Log entry: maximum zone-centre phonon frequency without LO shift, formation energy, effective electron mass and density of crystals that contain lithium

The table holds 9 crystals that contain lithium with their maximum zone-centre phonon frequency without LO shift, formation energy, effective electron mass and density, all calculated with WC using SIESTA.

```
crystal     structure  max. phonon at Γ, no LO shift (cm⁻¹)  formation energy (eV/atom)  electron mass (mₑ)  density (g/cm³)
SrLi4N2      I4_1/amd                                748.24                      −0.649                0.25             2.42
Li2HgSiSe4      I-42m                                445.03                      −0.772                0.16             4.92
LiAg2Br3         Cmmm                                214.65                      −0.847                0.21             5.63
NaLiS2       P6_3/mmc                                463.85                      −0.982                0.38             2.01
CsLi3S2         P-3m1                                680.85                      −1.069                0.39             1.93
LiAlS2           P3m1                                560.64                      −1.167                0.25             2.05
BaLi2O2      I4_1/amd                                740.32                      −2.089                0.41             3.86
K2LiLuCl6        R-3m                                377.69                      −2.198                0.82             2.97
Li2AgF3      P6_3/mcm                                534.39                      −2.308                0.66             4.60
```

The effective electron mass runs from 0.16 mₑ for Li2HgSiSe4 up to 0.82 mₑ for K2LiLuCl6. The effective electron mass and the formation energy tend to move in opposite directions in this table, although a few rows break the pattern. Compare SrLi4N2 and LiAg2Br3. The effective electron mass of SrLi4N2 is larger (0.25 mₑ against 0.21 mₑ), and still its formation energy is higher (−0.649 eV/atom against −0.847 eV/atom).